In the table, calculated values of the distance to the site's neighbours and change in volume per atom are given for 12 point defects in crystals that contain titanium. The calculations were performed with UPET at the PET-OMat-S level.

\begin{tabular}{lrrrr}
\hline
crystal & crystal structure & defect & mean distance to neighbours (Å) & change in volume (\%) \\
\hline
TiPt8 & I4/mmm & 4.17\% Ni & 2.7734 & -0.923 \\
Ti2Ni & antifluorite & Mn-doped, cell of 24 atoms & 2.4753 & -0.073 \\
Ti3NiO6 & R3 & 16.7\% N & 1.9866 & -0.044 \\
ZrTiSi2Ge2 & C2 & Cu-doped, cell of 36 atoms & 2.9553 & 0.056 \\
Ba2TiSnO6 & Fm-3m & Sc-doped, cell of 40 atoms & 2.1394 & 0.098 \\
Li2TiMoO6 & R3 & 12.5\% Zn & 2.1314 & 0.334 \\
HfTiN2 & P4/nmm & 6.25\% C & 2.2307 & 0.528 \\
Ti2GaN & P6\_3/mmc & 12.5\% C & 2.0967 & 0.561 \\
TiAu2 & I4/mmm & 11.1\% Zr, −0.8\% biaxial strain in the (001) plane & 2.8545 & 0.933 \\
TiNb2N3 & Cmcm & 25\% Hf & 2.2246 & 1.141 \\
Ti3Ir & Pm-3n & 8.33\% Hf & 2.9560 & 2.014 \\
TiTaCN & R3m & Bi-doped, cell of 28 atoms & 2.3867 & 3.604 \\
\hline
\end{tabular}

The change in volume per atom ranges from -0.923 % for TiPt8 with 4.17% Ni to 3.604 % for Bi-doped TiTaCN. For the crystals listed, the distance to the site's neighbours does not follow the change in volume per atom in any evident way.